## Crystals of three elements: calculated mean nearest-neighbour distances

For 16 crystals of three elements, the mean nearest-neighbour distances were computed with PBEsol. The program used was Quantum ESPRESSO. The table summarises the results. Unlike the other columns, the mean atomic mass does not come from the calculations but from the formula of each crystal.

```
crystal,mean nearest-neighbour distance (Å),mean atomic mass (u)
Ba2SO (P-3m1),2.872,81
AlBN2 (Pmc2_1),1.657,16
Ti2MoB6 (R-3m),1.948,29
NiSiGe (half-Heusler),2.397,53
NaHgH3 (cubic perovskite),2.132,45
KAuCl4 (P2_1/c),2.438,63
Si5GeC2 (R3m),2.073,30
RbK3F4 (Pm-3m),2.692,35
La2MgGe2 (P4/mbm),2.855,89
TiSiO4 (P2_1),1.694,23
Al7InP8 (R3m),2.373,34
BaSO3 (Pnma),1.774,43
Ga2BP3 (I-4m2),2.190,41
SrHfO3 (cubic perovskite),2.223,63
KClO3 (P2_1/m),1.759,25
Co3RuSi4 (R3),2.305,49
```

Of the crystals in the table, Ba2SO has the largest mean nearest-neighbour distance, 2.872 Å, and AlBN2 has the smallest, 1.657 Å. There is a general tendency for the mean atomic mass to be higher where the mean nearest-neighbour distance is larger. The trend does not hold for RbK3F4 and SrHfO3. Although the mean nearest-neighbour distance of RbK3F4 is larger (2.692 Å compared with 2.223 Å), its mean atomic mass of 35 u is lower than the 63 u of SrHfO3.